### Calculated mean nearest-neighbour distance, band gap and density for crystals that contain sulfur

This table contains 9 crystals that contain sulfur with their mean nearest-neighbour distance, band gap and density, calculated with WC in GPAW 26.7.0. The mean atomic mass is not a calculated result. It follows from the chemical formula.

| crystal | mean nearest-neighbour distance (Å) | band gap (eV) | mean atomic mass (u) | density (g/cm³) |
|---|---|---|---|---|
| Be3CdS4 (P3m1) | 2.14 | 1.966 | 33 | 3.4 |
| ZnBeS2 (P3m1) | 2.16 | 2.957 | 35 | 3.4 |
| Zn6SeS5 (P3m1) | 2.33 | 1.547 | 53 | 4.4 |
| TaNbS8 (P422) | 2.26 | 0.000 | 53 | 4.8 |
| CdZnS2 (P3m1) | 2.37 | 1.289 | 60 | 4.6 |
| CaHfS3 (R32) | 2.58 | 1.601 | 63 | 4.6 |
| HfSnS4 (Imma) | 2.54 | 0.323 | 71 | 5.1 |
| Ag4TeS5 (I4/m) | 2.60 | 0.000 | 72 | 6.4 |
| CdHg3S4 (P3m1) | 2.54 | 0.000 | 105 | 6.9 |

The largest value of mean nearest-neighbour distance belongs to Ag4TeS5 (2.60 Å), the smallest to Be3CdS4 (2.14 Å). In most cases, the higher the mean atomic mass, the larger the mean nearest-neighbour distance. CdHg3S4 and CaHfS3 do not follow this tendency. The mean atomic mass of CdHg3S4 is higher (105 u vs. 63 u), yet its mean nearest-neighbour distance is smaller than that of CaHfS3 (2.54 Å vs. 2.58 Å).